**Elastic constant C44, Young's modulus and band gap of crystals of space group F-43m**

This entry collects 15 crystals of space group F-43m. For each one I list the elastic constant C44, Young's modulus and band gap, calculated in VASP at the PBEsol level.

```
crystal     C44 (GPa)  Young's modulus (GPa)  band gap (eV)
Be5Au             119                    292          0.000
MnFePdSi          100                    193          0.000
TiAlRuW            93                    175          0.000
TiAlCuW            66                    116          0.000
Li2CuGe            74                    115          0.000
Li2AlPt            66                    107          0.000
Li2ZnIr            71                     92          0.000
Li2GaPd            57                     83          0.000
Mg2AlPd            65                     77          0.000
MgAgPdSn           56                     73          0.000
Li2InPd            44                     61          0.000
MgZnAl4Te8         32                     57          0.622
Li2CdIr            50                     55          0.000
CsRbSnBr6           8                     16          1.190
KGaIn2              1                      7          0.000
```

I see a tendency for the elastic constant C44 to be higher where the Young's modulus is higher. Compare TiAlCuW and Li2ZnIr. The Young's modulus of TiAlCuW is higher (116 GPa against 92 GPa), and still its elastic constant C44 is lower (66 GPa against 71 GPa). I get the lowest Young's modulus for KGaIn2 (7 GPa) and the highest Young's modulus for Be5Au (292 GPa).

I expect these PBEsol band gaps to be on the low side compared with measurements.